### Overview of the calculated maximum gap near the Fermi level and maximum atomic spin moment of point defects in crystals that contain silicon

The table collects the calculated maximum gap near the Fermi level and maximum atomic spin moment of 12 point defects in crystals that contain silicon, obtained with LDA as implemented in CP2K 2026.2. The geometries used here had been obtained beforehand by relaxation with PBEsol.

| crystal | crystal structure | defect | max. gap near the Fermi level (eV) | max. spin moment of an atom (μB) |
|---|---|---|---|---|
| Mg2SiSnO6 | R3 | Ga-doped, cell of 40 atoms | 3.3 | 0.078 |
| SiGeN2O | P2_1 | Ga-doped, cell of 30 atoms | 3.6 | 0.217 |
| ScInSi2O7 | C2 | In interstitial, cell of 34 atoms | 1.4 | 0.264 |
| SiGeO4 | P2_1/c | Ag-doped, cell of 36 atoms | 1.9 | 0.341 |
| Mg2SiGeN4 | Pc | Mg vacancy (site 1 of 2), cell of 31 atoms | 2.9 | 0.453 |
| SnSiO4 | C222_1 | 6.25% Cl | 1.7 | 0.592 |
| Si5GeN8 | I-4 | C-doped, cell of 28 atoms | 2.2 | 0.685 |
| Si2Ge3SnN8 | R3m | Ge vacancy, cell of 27 atoms | 0.8 | 0.737 |
| Si2N2O | Cmc2_1 | H interstitial, cell of 41 atoms | 2.8 | 0.739 |
| SiGeS4 | I-4 | As-doped, cell of 30 atoms | 0.9 | 0.758 |
| SiSn3O8 | Cmmm | N-doped, cell of 24 atoms | 0.8 | 0.901 |
| Ni2SiO4 | spinel | Ge-doped, cell of 28 atoms | 0.4 | 1.529 |

The largest maximum atomic spin moment in the table is found for Ge-doped Ni2SiO4 (1.529 μB), and the smallest maximum atomic spin moment for Ga-doped Mg2SiSnO6 (0.078 μB). An inverse relation between maximum gap near the Fermi level and maximum atomic spin moment is seen: the crystals with a larger maximum gap near the Fermi level mostly show a smaller maximum atomic spin moment. Counter to the trend, the H interstitial in Si2N2O shows a maximum atomic spin moment of 0.739 μB, which is larger than the 0.264 μB found for the In interstitial in ScInSi2O7, even though the H interstitial in Si2N2O has the larger maximum gap near the Fermi level (2.8 eV against 1.4 eV).